Here are 11 crystals of space group R3 with their mean nearest-neighbour distance and density. Every value comes from a PBE calculation in Quantum ESPRESSO.

| crystal | mean nearest-neighbour distance (Å) | density (g/cm³) |
|---|---|---|
| Ba3Mg2HgB3O9F3 | 1.764 | 4.8 |
| YGaIn2O6 | 2.083 | 6.3 |
| MnFeBi2O6 | 2.045 | 8.4 |
| LiNbTeO6 | 1.936 | 5.1 |
| Zn2GeSnO6 | 1.971 | 6.2 |
| Ru4Ge3C | 2.190 | 9.5 |
| Sc2AlGa3In2O12 | 1.976 | 5.6 |
| Ti3InO6 | 2.021 | 5.2 |
| Mg2GeSnO6 | 1.978 | 5.1 |
| Si3C | 1.943 | 2.7 |
| GaIn2BiSe6 | 2.688 | 6.1 |

As the density goes up, the mean nearest-neighbour distance mostly goes up with it. The trend fails for MnFeBi2O6 and GaIn2BiSe6. MnFeBi2O6 leads in density, 8.4 g/cm³ to 6.1 g/cm³, and yet its mean nearest-neighbour distance of 2.045 Å is smaller than the 2.688 Å of GaIn2BiSe6. Looking at density, the range runs from 2.7 g/cm³ for Si3C up to 9.5 g/cm³ for Ru4Ge3C.